# Crystals that contain copper compared by Young's modulus and longitudinal speed of sound

Below are the Young's modulus and longitudinal speed of sound of 12 crystals that contain copper, all calculated in LAMMPS at the MEAM level.

\begin{tabular}{lrr}
\hline
crystal & Young's modulus (GPa) & longitudinal speed of sound (km/s) \\
\hline
CoCu (Amm2) & 175.5 & 5.49 \\
NiCu6 (C2/m) & 150.7 & 5.00 \\
Co3Cu (Cu3Au type) & 208.2 & 5.69 \\
Cu6Pt (C2/m) & 129.8 & 4.43 \\
Cu2Pd5 (C2/m) & 121.9 & 4.55 \\
CuPd3 (Cu3Au type) & 138.6 & 4.68 \\
CoCu (P4/nmm) & 159.6 & 5.14 \\
CoCu3 (Pmmm) & 156.2 & 5.18 \\
CoCu3 (Cmmm) & 159.8 & 5.28 \\
CoCu (Pmm2) & 176.9 & 5.42 \\
Co2Cu (C2/m) & 183.9 & 5.50 \\
CoCu3 (Cu3Au type) & 169.1 & 5.20 \\
\hline
\end{tabular}

In most pairs of crystals, the one with the higher longitudinal speed of sound also has the higher Young's modulus. Compare CoCu (Amm2) and CoCu (Pmm2): the longitudinal speed of sound is 5.49 km/s against 5.42 km/s, so higher for CoCu (Amm2), but the Young's modulus of CoCu (Amm2), 175.5 GPa, is lower than the 176.9 GPa of CoCu (Pmm2). The highest longitudinal speed of sound belongs to Co3Cu (5.69 km/s), the lowest to Cu6Pt (4.43 km/s).